For 15 crystals of space group R-3m we ran PET-OMAD-S calculations in UPET 0.3.1. The table shows the resulting density and Poisson's ratio.

| crystal | density (g/cm³) | Poisson's ratio |
|---|---|---|
| K4HgP2 | 2.9 | 0.3029 |
| Ca2PBr | 3.0 | 0.2381 |
| YMg2B6 | 3.6 | 0.1799 |
| KLuS2 | 4.8 | 0.3058 |
| WMoO6 | 5.7 | 0.2746 |
| RbLuSe2 | 6.0 | 0.2261 |
| NaRhO2 | 6.1 | 0.2700 |
| InSbTe2 | 6.7 | 0.2798 |
| Zn7Te6Se | 7.0 | 0.3255 |
| TaMo2B6 | 9.2 | 0.2488 |
| NbMo | 9.3 | 0.4006 |
| NbMo3 | 10.0 | 0.3447 |
| Ta2NbB6 | 10.6 | 0.2141 |
| Hf2Nb3N5 | 10.8 | 0.2733 |
| Ir | 22.7 | 0.2632 |

Sorting by Poisson's ratio does not bring any clear order into density for this set. The density ranges from 2.9 g/cm³ for K4HgP2 up to 22.7 g/cm³ for Ir.